Sheets that contain chlorine: band gap, mean nearest-neighbour distance and energy above the bulk

The table below lists the band gap, mean nearest-neighbour distance and energy above the bulk of 19 sheets that contain chlorine, calculated with PBE+D3(BJ) in VASP 6.6.1.

```
crystal              form  band gap (eV)  mean nearest-neighbour distance (Å)  energy above the bulk (J/m²)
BeCl2        single layer           5.89                                2.252                          0.22
MgCdCl4          2 layers           4.10                                2.540                          0.20
CaMgCl4          2 layers           5.32                                2.553                          0.20
NiICl            3 layers           0.00                                2.532                          0.33
CdGeCl6      single layer           2.61                                2.371                          0.17
Nb3Cl8       single layer           0.00                                2.476                          0.28
NbSbN2Cl2        2 layers           0.00                                2.314                          0.31
CuSbPCl          3 layers           0.00                                2.518                          0.86
InClO        single layer           2.63                                2.286                          0.20
Ga4N3Cl3         2 layers           1.50                                1.969                          0.26
LaNbN2Cl2        2 layers           1.37                                2.321                          0.29
AlGaCl6          2 layers           3.86                                2.339                          0.19
Cd3HgBr3Cl5      2 layers           2.55                                2.699                          0.20
AuBiAsCl         2 layers           0.00                                2.758                          0.55
LiBiCl4          2 layers           2.89                                2.631                          0.19
Ca2FeClO3    single layer           0.00                                2.181                          0.48
ZrTi3N4Cl4       2 layers           0.56                                2.164                          0.28
CdHgPCl          2 layers           0.00                                2.549                          0.26
ScCl3        single layer           3.84                                2.495                          0.18
```

The 3 crystals that contain niobium had a mean band gap of 0.46 eV, the others one of 2.23 eV. Crystals with a larger band gap generally had a lower energy above the bulk. The trend did not hold for BeCl2 compared with CdGeCl6. Although BeCl2 had the larger band gap (5.89 eV versus 2.61 eV), its energy above the bulk (0.22 J/m²) was higher than that of CdGeCl6 (0.17 J/m²).